## Effective electron mass, minimum direct gap and effective hole mass of crystals of two elements

I calculated the effective electron mass, minimum direct gap and effective hole mass of 7 crystals of two elements with LDA, using GPAW, and the table lists the results. Before these calculations I relaxed the crystal structures with a different method, HSE06. Of the quantities listed, only the mean atomic mass is not a calculated value, because it is given by the formula.

```
crystal	mean atomic mass (u)	electron mass (mₑ)	minimum direct gap (eV)	hole mass (mₑ)
ZnTe (wurtzite)	96.5	0.1	1.0	0.192
SiC (zinc blende)	20.0	0.3	4.6	0.513
SiC (P6_3mc)	20.0	0.4	3.3	0.638
BeSe (NiAs type)	44.0	0.4	2.9	0.383
AlN (rock salt)	20.5	0.4	5.9	0.610
BeO (P4_2/mnm)	12.5	0.6	7.2	1.178
SiO2 (I-42d)	20.0	1.9	6.7	2.639
```

No crystal here exceeds the effective hole mass of SiO2, which is 2.639 mₑ, and none falls below that of ZnTe, which is 0.192 mₑ. A larger effective electron mass mostly goes with a larger effective hole mass in this table. Compare BeSe and SiC (zinc blende). Although the effective electron mass of BeSe (0.4 mₑ) is larger than that of SiC (zinc blende) (0.3 mₑ), the effective hole mass of BeSe (0.383 mₑ) is smaller than that of SiC (zinc blende) (0.513 mₑ).